**Results for crystals that contain aluminium: maximum zone-centre phonon frequency without LO shift, longitudinal speed of sound, Young's modulus and Debye temperature**

The table below lists the maximum zone-centre phonon frequency without LO shift, longitudinal speed of sound, Young's modulus and Debye temperature of 10 crystals that contain aluminium, all calculated with SevenNet-l3i5 in SevenNet.

```
crystal,structure,"max. phonon at Γ, no LO shift (cm⁻¹)",longitudinal speed of sound (km/s),Young's modulus (GPa),elastic Debye temperature (K)
AlCuAgPt,Pmmm,235,4.319,110.37,260.46
Al4CdSnO8,C2/m,661,7.063,149.79,503.21
YAlGa4N6,Cm,666,6.820,182.17,520.58
Sc3AlO6,R32,680,8.703,216.47,692.72
ScAlO3,R3c,683,8.885,245.43,756.26
AlInCu2O4,C2/m,699,6.181,139.42,439.68
AlInO3,C2/m,766,6.538,160.37,498.15
TiAl4C4,P-3m1,826,9.713,270.01,843.23
Ta3Al3N8,P-6,882,5.345,94.68,328.08
Al3BiO6,Pm,1083,5.014,75.09,347.25
```

The highest maximum zone-centre phonon frequency without LO shift in the table was found for Al3BiO6, at 1083 cm⁻¹. The lowest maximum zone-centre phonon frequency without LO shift was that of AlCuAgPt, at 235 cm⁻¹. No clear tendency linked the Young's modulus to the maximum zone-centre phonon frequency without LO shift among these crystals.